For 13 point defects in crystals that contain oxygen, the distance to the site's neighbours and change in volume per atom were calculated with CHGNet 0.3.0+D3(BJ) using the chgnet package, and the results are given below.

| crystal | crystal structure | defect | mean distance to neighbours (Å) | change in volume (%) |
|---|---|---|---|---|
| ZrGeO4 | I-4m2 | Sc-doped, cell of 30 atoms | 2.0829 | −0.99 |
| Li2TaNbO6 | R-3 | Hf-doped, cell of 40 atoms | 2.0653 | 0.77 |
| LaBi2IO4 | P4/mmm | Pb-doped, cell of 32 atoms | 2.4116 | 0.90 |
| Gd2SeO2 | P-3m1 | 16.7% F | 2.4079 | 0.03 |
| HfTiO4 | C2/m | 16.7% Bi | 2.2454 | 3.53 |
| AgSbO3 | Fd-3m | Zn-doped, cell of 40 atoms | 2.3879 | −0.93 |
| ScTaO4 | I4_1md | Zr-doped, cell of 36 atoms | 2.1112 | 1.28 |
| Y2O3 | P-3m1 | 16.7% N | 2.5718 | 0.98 |
| Ba4Ta2O9 | P6_3/m | Mo-doped, cell of 30 atoms | 1.9070 | −0.32 |
| ZnAlGaO4 | Imma | Ag-doped, cell of 28 atoms | 2.1217 | 2.79 |
| Y3TaO7 | Cmcm | 16.7% Zr | 2.3572 | −2.28 |
| Na2PtO3 | Fddd | Al-doped, cell of 24 atoms | 1.9702 | −2.78 |
| AlGaO3 | R32 | Zn-doped, cell of 40 atoms | 2.0927 | 2.20 |

Of all entries, the change in volume per atom of HfTiO4 with 16.7% Bi was largest (3.53 %), and that of Al-doped Na2PtO3 was smallest (−2.78 %). No clear relation between change in volume per atom and distance to the site's neighbours was seen in this table.